Point defects in crystals that contain sulfur compared by maximum gap near the Fermi level and maximum atomic spin moment

We calculated the maximum gap near the Fermi level and maximum atomic spin moment of 8 point defects in crystals that contain sulfur with r2SCAN+D4 in the unnamed code, and the table summarizes the results. Before these calculations, the structures were relaxed with a different method, r2SCAN.

```
crystal	crystal structure	defect	max. gap near the Fermi level (eV)	max. spin moment of an atom (μB)
GaInS2	–	In vacancy, sheet, cell of 35 atoms	1.774	0.22
Li3PS4	I-42m	P-on-S antisite, cell of 32 atoms	1.613	0.28
Ga2S3	P6_1	As-doped, cell of 30 atoms	1.373	0.35
Li2In2SeS3	C2	16.7% P	1.026	0.45
AgGaS2	I-42d	As-doped, cell of 32 atoms	0.938	0.23
CuBS2	I-42d	Br-doped, cell of 32 atoms	0.860	0.19
Ga2Ag2Te3S	C2	Sb-doped, cell of 32 atoms	0.483	0.26
Mg2InAgS4	I-42m	12.5% Bi	0.261	0.31
```

The maximum gap near the Fermi level and the maximum atomic spin moment do not appear to be related in any clear way for these crystals. The maximum atomic spin moment ranges from 0.19 μB for Br-doped CuBS2 to 0.45 μB for Li2In2SeS3 with 16.7% P.